Table of density of states near the Fermi level, Fermi velocity and volume per atom: crystals of two elements

Calculated with revPBE in Quantum ESPRESSO: density of states near the Fermi level, Fermi velocity and volume per atom of 11 crystals of two elements.

| crystal | structure | DOS within 0.2 eV of the Fermi level (states/eV per atom) | mean Fermi velocity (×10⁵ m/s) | volume per atom (Å³) |
|---|---|---|---|---|
| NbAl | R-3m | 0.727 | 4.619 | 17.6 |
| MoAs | I4_1md | 0.753 | 3.213 | 16.6 |
| InBi | P4/nmm | 0.297 | 6.402 | 31.7 |
| ZrHf | WC type | 0.904 | 3.160 | 23.4 |
| TaAl | R-3m | 0.633 | 4.686 | 17.5 |
| NiBi | NiAs type | 0.691 | 5.752 | 20.3 |
| MgAu | CsCl type | 0.293 | 13.280 | 18.5 |
| NiSi2 | fluorite | 0.310 | 6.982 | 13.6 |
| Ta2C | CdI2 type | 0.237 | 4.528 | 14.1 |
| LiMg | CsCl type | 0.424 | 9.183 | 20.9 |
| Nb2C | CdI2 type | 0.446 | 2.977 | 14.3 |

Across these crystals, volume per atom does not follow Fermi velocity in any clear way. The volume per atom ranges from 13.6 Å³ for NiSi2 to 31.7 Å³ for InBi.